### Calculated formation energy, volume per atom and density of crystals that contain germanium

The table below lists the formation energy, volume per atom and density of 13 crystals that contain germanium, all of which were calculated with r2SCAN in the unnamed code.

| crystal | structure | formation energy (eV/atom) | volume per atom (Å³) | density (g/cm³) |
|---|---|---|---|---|
| Al4GeSb2Te | I-42m | -0.27 | 28.127 | 4.1 |
| ZrSiGe2O8 | Immm | -2.41 | 9.806 | 5.5 |
| Si6Ge2Sn3C | P3 | 0.21 | 21.608 | 4.4 |
| TiGe2 | Cmcm | -0.41 | 16.075 | 6.7 |
| Sr2TiGeO6 | Fm-3m | -2.98 | 11.434 | 5.7 |
| Hf4SiGeSn2O16 | P-4m2 | -2.82 | 12.127 | 7.5 |
| NbAlSiGeO8 | I-4m2 | -2.57 | 10.134 | 4.8 |
| Hf2Co4SiGe3 | Amm2 | -0.43 | 13.887 | 10.0 |
| SiGe2Pb | R3m | 0.22 | 26.230 | 6.0 |
| Si4Ge3Sn | P-43m | 0.08 | 22.749 | 4.1 |
| Ge2Sb2Te4Se | Cm | -0.06 | 31.183 | 5.8 |
| GeSn2TeSe3 | P1 | -0.25 | 27.910 | 5.7 |
| W4SiGe5 | Imm2 | 0.91 | 20.425 | 9.2 |

Of all the crystals in the table, W4SiGe5 has the highest formation energy at 0.91 eV/atom, while Sr2TiGeO6 has the lowest formation energy at -2.98 eV/atom. Crystals with a larger volume per atom tend to have a higher formation energy as well, although this is a general tendency and not a strict rule. One exception can be seen when comparing Al4GeSb2Te with W4SiGe5. Although Al4GeSb2Te has the larger volume per atom (28.127 Å³ against 20.425 Å³), its formation energy of -0.27 eV/atom is lower than that of W4SiGe5, which is 0.91 eV/atom. This is not the only exception, as the values for Ge2Sb2Te4Se and SiGe2Pb show too: at 31.183 Å³, the volume per atom of Ge2Sb2Te4Se is larger than the 26.230 Å³ of SiGe2Pb, but the formation energy of Ge2Sb2Te4Se, -0.06 eV/atom, is lower than the 0.22 eV/atom of SiGe2Pb.